The table lists 9 films that contain phosphorus with their ionisation energy, minimum direct gap, surface energy and electron affinity. We calculated these values with PBEsol, using ABINIT 10.8.3.

```
crystal	crystal structure	film	ionisation energy (eV)	minimum direct gap (eV)	surface energy (J/m²)	electron affinity (eV)
BP(10-10)	wurtzite	11.0 Å	5.0	1.399	1.7	4.548
Li3P(10-10)	P6_3/mmc	10.9 Å	3.8	0.373	1.5	3.445
AlPO4(100)	I-4	7.6 Å	8.5	3.739	1.1	4.732
GaP(11-20)	wurtzite	9.6 Å	5.5	1.807	0.8	3.961
Ga3As2P(11-20)	P3m1	5.9 Å	5.1	0.567	0.8	4.933
AlBP2(11-20)	R3m	5.3 Å	4.6	0.811	0.8	4.032
GaInP2(11-20)	R3m	6.0 Å	5.3	0.669	0.8	4.862
Li4PCl(11-20)	R-3m	8.4 Å	4.0	1.361	0.4	2.634
K4HgP2(11-20)	R-3m	8.4 Å	2.8	0.401	0.3	2.408
```

Among these crystals, the electron affinity is largest for Ga3As2P(11-20) (4.933 eV). It is smallest for K4HgP2(11-20) (2.408 eV). A larger electron affinity usually goes with a higher ionisation energy in this set. An exception appears for BP(10-10) and GaP(11-20). Their electron affinities are 4.548 eV and 3.961 eV, so the electron affinity of BP(10-10) is larger. Their ionisation energies are 5.0 eV and 5.5 eV, so the ionisation energy of BP(10-10) is lower. The trend likewise fails for Ga3As2P(11-20) and AlPO4(100). With 4.933 eV against 4.732 eV, Ga3As2P(11-20) has the larger electron affinity. The ionisation energy of Ga3As2P(11-20) (5.1 eV) is still lower than that of AlPO4(100) (8.5 eV).